Results for crystals that contain tellurium: transverse speed of sound and elastic constant C11

Calculations with PET-OMat-S in UPET were made for 9 crystals that contain tellurium, and the transverse speed of sound and elastic constant C11 obtained from them are listed below.

| crystal | transverse speed of sound (km/s) | C11 (GPa) |
|---|---|---|
| Zn5TeS4 (I-4m2) | 2.6 | 111.01 |
| PdTe2 (CdI2 type) | 1.9 | 108.86 |
| Mg4SnTeSe4 (R3m) | 2.7 | 95.25 |
| Ge2TeS (P4/mmm) | 2.4 | 90.94 |
| Mg2Cd2TeSe3 (R3m) | 1.8 | 64.21 |
| MgZnTe2 (P-4m2) | 1.9 | 63.91 |
| Cd2HgTe2Se (I-4m2) | 1.5 | 60.83 |
| Sr3Te2Se (P-6m2) | 2.1 | 56.03 |
| HgTe (wurtzite) | 1.3 | 50.64 |

The elastic constant C11 ranged from 50.64 GPa for HgTe to 111.01 GPa for Zn5TeS4. As a tendency, the transverse speed of sound increased along with the elastic constant C11 across the table. This did not hold for Mg2Cd2TeSe3 and Sr3Te2Se. The elastic constant C11 of Mg2Cd2TeSe3 was higher (64.21 GPa against 56.03 GPa), while its transverse speed of sound was lower (1.8 km/s against 2.1 km/s). For Zn5TeS4 and PdTe2, the elastic constant C11 was almost the same (111.01 GPa and 108.86 GPa), while the transverse speed of sound was not (2.6 km/s and 1.9 km/s). Whether every one of these crystals could be made was not settled by such calculations. Some were known only on paper.